# A table of effective electron masses for crystals that contain germanium

We calculated the effective electron masses of 7 crystals that contain germanium with LDA, using FLEUR MaX-R8.1, and collected the results in the table. The crystal structures were relaxed beforehand with another method, PBE. You can get the mean atomic mass from the formula alone, without any calculation of the crystal.

| crystal | structure | mean atomic mass (u) | electron mass (mₑ) |
|---|---|---|---|
| GeC7 | P-43m | 19.6 | 0.44 |
| Mg3GeO4 | Cmmm | 26.2 | 0.57 |
| Mg2GeO4 | P-3m1 | 26.5 | 0.36 |
| GeSiC2 | P-4m2 | 31.2 | 0.31 |
| SiGe5N8 | R-3m | 35.9 | 0.41 |
| ZrGeO4 | P-4m2 | 38.0 | 0.25 |
| HfGeO4 | P-4m2 | 52.5 | 0.24 |

- Mg3GeO4 has the largest effective electron mass, 0.57 mₑ, and HfGeO4 the smallest, 0.24 mₑ.
- There is a clear tendency in the table. Crystals whose effective electron mass is larger usually have a mean atomic mass that is lower.
- An exception is Mg3GeO4: its effective electron mass is larger than that of GeC7 (0.57 mₑ against 0.44 mₑ), yet its mean atomic mass is higher (26.2 u against 19.6 u).